Values of volume per atom and density were computed with PET-OMat-S in UPET for 9 crystals of space group R-3c that contain oxygen. They are listed below. Values of the mean atomic mass follow from the composition and were not obtained from the calculations.

```
crystal  volume per atom (Å³)  density (g/cm³)  mean atomic mass (u)
Bi2O3                   16.80              9.2                    93
Gd2O3                   15.56              7.7                    72
SrZrO3                  14.22              5.3                    45
ScBiO3                  13.44              7.5                    60
YScO3                   12.75              4.7                    36
NaMoO3                  11.77              4.7                    33
MnCO3                   10.77              3.5                    23
GdAlO3                  10.57              7.3                    46
ZnCO3                    9.81              4.2                    25
```

There is a tendency for the density to be higher in crystals whose mean atomic mass is higher. The density is highest for Bi2O3 (9.2 g/cm³) and lowest for MnCO3 (3.5 g/cm³).